### Calculated densities of states near the Fermi level for crystals of space group C2/m that contain germanium

Below are densities of states near the Fermi level of 7 crystals of space group C2/m that contain germanium. They come from r2SCAN calculations run in VASP. The mean atomic mass comes directly from the formula, not from the calculations.

| crystal | mean atomic mass (u) | DOS within 0.2 eV of the Fermi level (states/eV per atom) |
|---|---|---|
| CoGe | 65.8 | 0.488 |
| FeGe | 64.2 | 0.481 |
| GeSn | 95.7 | 0.398 |
| NbWGe4 | 94.5 | 0.271 |
| Pt4SiGe | 146.8 | 0.240 |
| HfGeN2 | 69.8 | 0.098 |
| Ge3C | 57.5 | 0.046 |

For the density of states near the Fermi level, Ge3C marks the low end of the table and CoGe the high end. Knowing the density of states near the Fermi level of a crystal here says little about its mean atomic mass.